Listed below are 11 crystals of two elements with their mean nearest-neighbour distance and density of states near the Fermi level. All values were calculated with r2SCAN+SOC in the unnamed code.

| crystal | mean nearest-neighbour distance (Å) | DOS within 0.2 eV of the Fermi level (states/eV per atom) |
|---|---|---|
| Al7Ag (Fm-3m) | 2.84 | 0.3 |
| NbRu (Cmmm) | 2.71 | 1.0 |
| ThTe (rock salt) | 3.16 | 0.8 |
| ThB6 (Pm-3m) | 1.82 | 0.2 |
| TaW2 (Fmmm) | 2.74 | 0.4 |
| InP (rock salt) | 2.75 | 0.5 |
| V5Mo3 (P4/mmm) | 2.62 | 1.0 |
| LaIn3 (Cu3Au type) | 3.37 | 0.5 |
| WP2 (Cmc2_1) | 2.27 | 0.2 |
| Nb3In (Pm-3n) | 2.73 | 1.5 |
| Pt3Rh (P4/mmm) | 2.73 | 1.7 |

No clear tendency is found when the mean nearest-neighbour distance is compared with the density of states near the Fermi level in this set.